For 11 crystals that contain barium, the volume per atom, density and band gap were calculated with vdW-DF3-opt2 in Quantum ESPRESSO 7.5, and the results are collected in the following table.

```json
[
  {"crystal": "Ba2Sr2CaO5", "structure": "Cm", "volume per atom (Å³)": 18.1, "density (g/cm³)": 5.2, "band gap (eV)": 2.44},
  {"crystal": "BaCaLi2As2", "structure": "P-3m1", "volume per atom (Å³)": 23.1, "density (g/cm³)": 4.1, "band gap (eV)": 0.57},
  {"crystal": "BaCu2O2", "structure": "I4_1/amd", "volume per atom (Å³)": 16.5, "density (g/cm³)": 6.0, "band gap (eV)": 1.44},
  {"crystal": "Ba3Zr2TiO9", "structure": "P-3m1", "volume per atom (Å³)": 14.1, "density (g/cm³)": 6.2, "band gap (eV)": 2.54},
  {"crystal": "Ba6AlGaO10", "structure": "I-42m", "volume per atom (Å³)": 17.1, "density (g/cm³)": 5.8, "band gap (eV)": 0.00},
  {"crystal": "Ba3Zr2PbO9", "structure": "P-3m1", "volume per atom (Å³)": 15.2, "density (g/cm³)": 6.9, "band gap (eV)": 2.74},
  {"crystal": "BaCaLi2Bi2", "structure": "P-3m1", "volume per atom (Å³)": 28.8, "density (g/cm³)": 5.9, "band gap (eV)": 0.18},
  {"crystal": "Ba3SrCaO5", "structure": "Cm", "volume per atom (Å³)": 19.0, "density (g/cm³)": 5.4, "band gap (eV)": 2.30},
  {"crystal": "BaSr3CaO5", "structure": "Cm", "volume per atom (Å³)": 17.3, "density (g/cm³)": 5.0, "band gap (eV)": 2.60},
  {"crystal": "BaCaLi2Sb2", "structure": "P-3m1", "volume per atom (Å³)": 27.3, "density (g/cm³)": 4.4, "band gap (eV)": 0.30},
  {"crystal": "Ba3Zr2HfO9", "structure": "P-3m1", "volume per atom (Å³)": 14.8, "density (g/cm³)": 6.9, "band gap (eV)": 3.31}
]
```

At one end of the range lies Ba3Zr2HfO9, with a band gap of 3.31 eV, and at the other end lies Ba6AlGaO10, with a band gap of 0.00 eV. The volume per atom and the band gap are broadly related in the opposite sense, a larger volume per atom usually going with a smaller band gap. Comparison of BaCaLi2As2 with Ba6AlGaO10 shows a departure from this pattern. The volume per atom of BaCaLi2As2 is larger (23.1 Å³ compared with 17.1 Å³), whereas its band gap is larger (0.57 eV compared with 0.00 eV). In the series BaCaLi2As2 0.57 eV, BaCaLi2Sb2 0.30 eV, BaCaLi2Bi2 0.18 eV, in which a single element is replaced by the next one down its group, the band gap falls at each step. For Ba6AlGaO10 and BaSr3CaO5 the volume per atom is practically the same, 17.1 Å³ against 17.3 Å³. The band gap, however, is 0.00 eV in the one case and 2.60 eV in the other. When the 8 crystals that contain oxygen are taken separately, their band gaps average 2.17 eV. The other crystals average 0.35 eV.